So we have 13 point defects in crystals that contain tin. For each, the table shows the density of states near the Fermi level, change in volume per atom and distance to the site's neighbours, calculated with PBE. The code was VASP 6.6.1.

| crystal | crystal structure | defect | DOS within 0.4 eV of the Fermi level (states/eV per atom) | change in volume (%) | mean distance to neighbours (Å) |
|---|---|---|---|---|---|
| SiGe2Sn | R3m | 25% B | 0.150 | -5.55 | 2.22 |
| Cu5AgSn2 | Pmm2 | 25% Ga | 0.271 | -2.87 | 2.77 |
| Ge3Sn | P6_3mc | 25% Al | 0.175 | -2.55 | 2.54 |
| Si3Ge3Sn4 | Imm2 | 12.5% Al | 0.112 | -2.19 | 2.59 |
| Ge2SnPb2C | P3m1 | 25% P | 0.311 | -0.34 | 2.72 |
| Ni4CuAgSn2 | P4/mmm | 25% Sb | 0.586 | 0.18 | 2.83 |
| FeSn | P6/mmm | Sb-doped, cell of 36 atoms | 0.793 | 0.22 | 2.65 |
| ZnSnAs2 | R3m | 7.14% Se | 0.131 | 1.07 | 2.61 |
| SnGeSiC | P3m1 | 25% B | 0.122 | 1.10 | 1.98 |
| Cu2AuSn3 | Cm | 16.7% Pb | 0.377 | 1.67 | 2.86 |
| Si3GeSnC3 | Pm | 16.7% B | 0.074 | 1.80 | 2.01 |
| Mg6SnPbO2 | Fm-3m | B-doped, cell of 30 atoms | 0.281 | 3.32 | 2.29 |
| PtSn | NiAs type | 25% Ag | 0.444 | 3.42 | 2.89 |

Now compare the distance to the site's neighbours with the density of states near the Fermi level. A larger distance to the site's neighbours mostly comes with a higher density of states near the Fermi level. The trend isn't perfect. Compare Si3Ge3Sn4 with 12.5% Al with SiGe2Sn with 25% B. Distance to the site's neighbours: 2.59 Å and 2.22 Å. Density of states near the Fermi level: 0.112 states/eV per atom and 0.150 states/eV per atom. So Si3Ge3Sn4 with 12.5% Al has the larger distance to the site's neighbours, but its density of states near the Fermi level is lower. Another exception is ZnSnAs2 with 7.14% Se and B-doped Mg6SnPbO2. Of the two, ZnSnAs2 with 7.14% Se has the larger distance to the site's neighbours, 2.61 Å to 2.29 Å. Yet the density of states near the Fermi level of ZnSnAs2 with 7.14% Se is lower, 0.131 states/eV per atom to 0.281 states/eV per atom.